### Crystals of three elements: effective electron mass and band gap

We report the effective electron mass and band gap of 9 crystals of three elements, calculated at the RPBE level with Elk. Prior to these calculations, the geometries were relaxed using PBEsol. Unlike the other columns, the mean atomic mass comes from the formula alone. As is common for RPBE, the calculated band gaps are usually smaller than measured ones.

```
crystal     structure  electron mass (mₑ)  band gap (eV)  mean atomic mass (u)
Cs2BrCl       Heusler                0.46          5.314                  95.3
InB3N4          P-43m                0.89          3.477                  25.4
Cd2SeS          P-4m2                0.11          0.985                  84.0
Cs2IBr        Heusler                0.31          4.585                 118.2
TiNiGe   half-Heusler                0.91          0.683                  59.7
HfSiC2         P6_3mc                0.50          1.083                  57.6
Cs2BrF        Heusler                0.52          5.221                  91.2
ScAuO2       P6_3/mmc                0.63          1.912                  68.5
TiNiSi   half-Heusler                0.88          0.803                  44.9
```

Crystals with a higher mean atomic mass tend to have a smaller effective electron mass. Compared with Cd2SeS, Cs2BrCl has a higher mean atomic mass (95.3 u versus 84.0 u) and yet a larger effective electron mass (0.46 mₑ versus 0.11 mₑ).

The trend is also broken by TiNiGe, whose mean atomic mass (59.7 u) is higher than that of TiNiSi (44.9 u) but whose effective electron mass (0.91 mₑ) is larger than the 0.88 mₑ found for TiNiSi. Across the set, effective electron mass spans 0.11 mₑ (Cd2SeS) to 0.91 mₑ (TiNiGe).